This table contains calculated values of mean nearest-neighbour distance and surface energy for 10 films that contain tin. The calculations used MACE-MPA-0+D3(BJ) and were carried out in MACE.

| crystal | crystal structure | film | mean nearest-neighbour distance (Å) | surface energy (J/m²) |
|---|---|---|---|---|
| ScAuSn(110) | half-Heusler | 4.6 Å | 2.742 | 1.4 |
| ZrPdSn(110) | half-Heusler | 11.2 Å | 2.714 | 1.9 |
| TiNiSn(110) | half-Heusler | 8.3 Å | 2.488 | 2.1 |
| BeSnAs2(11-20) | R3m | 6.0 Å | 2.348 | 0.8 |
| La2CdSnO6(001) | P2_1/c | 12.0 Å | 2.148 | 1.1 |
| CdSnO3(100) | C2/m | 17.4 Å | 2.078 | 0.9 |
| ZrSnO4(001) | I4_1/amd | 6.9 Å | 2.028 | 1.7 |
| Sn3N4(0001) | P6_3/m | 8.6 Å | 2.028 | 1.5 |
| SiGe2Sn3C6(010) | Cm | 15.3 Å | 1.974 | 1.5 |
| SiSnC2(10-10) | P6_3mc | 11.6 Å | 1.938 | 1.3 |

The highest surface energy in the table belongs to TiNiSn(110) (2.1 J/m²), the lowest to BeSnAs2(11-20) (0.8 J/m²). The values of mean nearest-neighbour distance and surface energy in the table are not related in a clear way.